This table collects 12 crystals of three elements together with their density and volume per atom. The values come from calculations with SevenNet-0, run in SevenNet 0.13.0. The mean atomic mass in the table is not a result of the calculations. It follows directly from the chemical formula.

| crystal | structure | density (g/cm³) | volume per atom (Å³) | mean atomic mass (u) |
|---|---|---|---|---|
| TiVO4 | Cmmm | 4.285 | 10.514 | 27.1 |
| CaTi4O8 | R-3m | 3.421 | 13.426 | 27.7 |
| Zr3Si3N8 | C2 | 4.572 | 12.192 | 33.6 |
| SrGa2H2 | P-3m1 | 4.694 | 16.209 | 45.8 |
| BaGeO3 | P6_3/mmc | 5.773 | 14.839 | 51.6 |
| Li2NbSe2 | P-4m2 | 4.074 | 21.579 | 52.9 |
| NbWSi4 | Cmmm | 7.462 | 14.430 | 64.8 |
| Co3Ni3Ru | R3m | 9.439 | 11.409 | 64.8 |
| LiBiS2 | R-3m | 5.336 | 21.785 | 70.0 |
| Hf4Ni7Ge6 | Im-3m | 10.623 | 14.350 | 91.8 |
| Hf4CN3 | R-3m | 13.403 | 11.894 | 96.0 |
| HgRu3C | Pm-3m | 12.319 | 13.905 | 103.2 |

Knowing the mean atomic mass of a crystal here does not tell you much about its volume per atom.